# Computed net spin moment per atom, density of states near the Fermi level and degree of spin polarisation near the Fermi level for crystals of three elements

We calculate the net spin moment per atom, density of states near the Fermi level and degree of spin polarisation near the Fermi level of 6 crystals of three elements with MVS, using VASP 6.6.1, and collect the values in the table below. All calculations use structures relaxed beforehand with PBEsol.

```
crystal,structure,net moment per atom (μB),DOS within 0.2 eV of the Fermi level (states/eV per atom),degree of spin polarisation (%)
CrCo2Ge,Heusler,1.02,0.7,68
MgMn2Co,F-43m,2.07,1.0,67
Co2AuSn,P4/mmm,0.63,1.2,66
Mn2CdCo,F-43m,2.18,1.0,66
FeNiPd2,P4/mmm,1.18,0.6,59
YFe2Ge2,I4/mmm,0.99,0.7,53
```

Across these crystals, knowing the net spin moment per atom tells little about the degree of spin polarisation near the Fermi level. Co2AuSn marks the lower end of the net spin moment per atom values with 0.63 μB, and Mn2CdCo the upper end with 2.18 μB.